Crystals that contain strontium: maximum zone-centre phonon frequency without LO shift, mean nearest-neighbour distance and static permittivity

For 11 crystals that contain strontium, the maximum zone-centre phonon frequency without LO shift, mean nearest-neighbour distance and static permittivity were calculated with r2SCAN. The calculations were run in the unnamed code, and the results are collected in the table below.

| crystal | structure | max. phonon at Γ, no LO shift (cm⁻¹) | mean nearest-neighbour distance (Å) | static relative permittivity |
|---|---|---|---|---|
| SrBiAsO6 | P312 | 662 | 1.957 | 11.0 |
| Sr2HfSiO6 | Fm-3m | 863 | 2.018 | 21.1 |
| Sr2HfGeO6 | Fm-3m | 850 | 2.090 | 25.9 |
| Sr2TiO4 | I4/mmm | 564 | 2.109 | 59.1 |
| SrMg2O3 | Immm | 564 | 2.122 | 14.1 |
| Sr2NbGaO6 | Fm-3m | 851 | 2.135 | 34.4 |
| Sr2ScNbO6 | Fm-3m | 860 | 2.163 | 119.1 |
| Sr2Cu2SeSF2 | P4mm | 317 | 2.444 | 12.4 |
| BaSrCu2S2F2 | P4mm | 310 | 2.453 | 13.0 |
| SrCl2 | Pnnm | 230 | 2.897 | 6.8 |
| SrS | rock salt | 185 | 3.021 | 10.5 |

- The table shows a tendency for the static permittivity to grow as the maximum zone-centre phonon frequency without LO shift grows.
- The tendency does not hold for Sr2HfSiO6 and Sr2TiO4: Sr2HfSiO6 has the higher maximum zone-centre phonon frequency without LO shift, 863 cm⁻¹ against 564 cm⁻¹, but a lower static permittivity, 21.1 against 59.1.
- SrBiAsO6 and BaSrCu2S2F2 form a second exception. SrBiAsO6 has the higher maximum zone-centre phonon frequency without LO shift of the two, at 662 cm⁻¹ against 310 cm⁻¹. Its static permittivity, however, is lower than that of BaSrCu2S2F2, at 11.0 against 13.0.
- The maximum zone-centre phonon frequency without LO shift hardly separates Sr2HfSiO6 (863 cm⁻¹) from Sr2ScNbO6 (860 cm⁻¹). The static permittivity does, with 21.1 against 119.1.